## Calculated substitution energy and change in volume per atom of point defects in crystals that contain tellurium

Using VASP at the PBE+D3(BJ) level, I obtained the substitution energy and change in volume per atom for 7 point defects in crystals that contain tellurium, as tabulated below.

```
crystal      crystal structure                                                                defect  substitution energy (eV)  change in volume (%)
Mo2TeSe2S                 P3m1  Cl-doped, +1.6% biaxial strain in the (0001) plane, cell of 24 atoms                     −0.07                 −0.21
CdPbTe2                    R3m                                            In-doped, cell of 28 atoms                      0.09                 −0.83
BiSbTe2S                   R3m                                            Br-doped, cell of 35 atoms                      0.31                  1.52
TiPd2Te4Se2               P3m1                                            Cl-doped, cell of 36 atoms                     −0.74                 −0.26
HfWTe2S2                 P-6m2                                            Cl-doped, cell of 24 atoms                     −1.80                  0.15
Hf4TeSe7                    Pm                                             S-doped, cell of 24 atoms                     −0.51                 −0.56
W4TeS7                    P3m1                                            Sc-doped, cell of 36 atoms                     −0.24                  1.46
```

No consistent trend links the change in volume per atom to the substitution energy among these crystals. I find the highest substitution energy for Br-doped BiSbTe2S and the lowest for Cl-doped HfWTe2S2, at 0.31 eV and −1.80 eV respectively.

The defects are treated as neutral, and each energy assumes that atoms are exchanged with the pure elements.